Static permittivity, formation energy, density and effective electron mass for a set of crystals that contain magnesium

Using PBEsol as implemented in VASP, the static permittivity, formation energy, density and effective electron mass of 12 crystals that contain magnesium were calculated. The results are shown below.

```
crystal,static relative permittivity,formation energy (eV/atom),density (g/cm³),electron mass (mₑ)
MgZnO2 (I4_1/amd),16,-2.111,5.29,0.27
Mg2SeS (R3m),7,-1.305,2.73,0.22
MgZn3Ge2O8 (R-3m),12,-1.810,5.68,0.25
MgSnO3 (R32),11,-2.190,5.61,0.26
Mg3ZnSiGeO8 (P3m1),10,-2.398,4.05,0.36
MgHfO3 (R32),15,-3.274,7.34,0.72
MgZnGaAgS4 (I-4),9,-0.818,3.94,0.19
Mg2AlCuS4 (I-42m),8,-1.112,2.75,0.23
MgPbSeS (P3m1),10,-0.757,4.73,0.42
MgSe (zinc blende),7,-1.215,3.28,0.19
Mg6Te5Se (P31m),8,-0.884,3.72,0.18
MgZn3Si4O12 (C2),8,-2.466,3.95,0.42
```

For the 6 crystals in the table that contain oxygen, the mean static permittivity comes to 12. The remaining crystals have a mean of 8. The static permittivity and the density tend to rise together: a higher static permittivity usually comes with a higher density. For MgZnO2 (static permittivity 16, density 5.29 g/cm³) and MgZn3Ge2O8 (static permittivity 12, density 5.68 g/cm³), the tendency fails: the higher static permittivity belongs to MgZnO2, yet its density is lower.

The calculations say nothing about whether all of these crystals can be made. A number of them are known only in theory.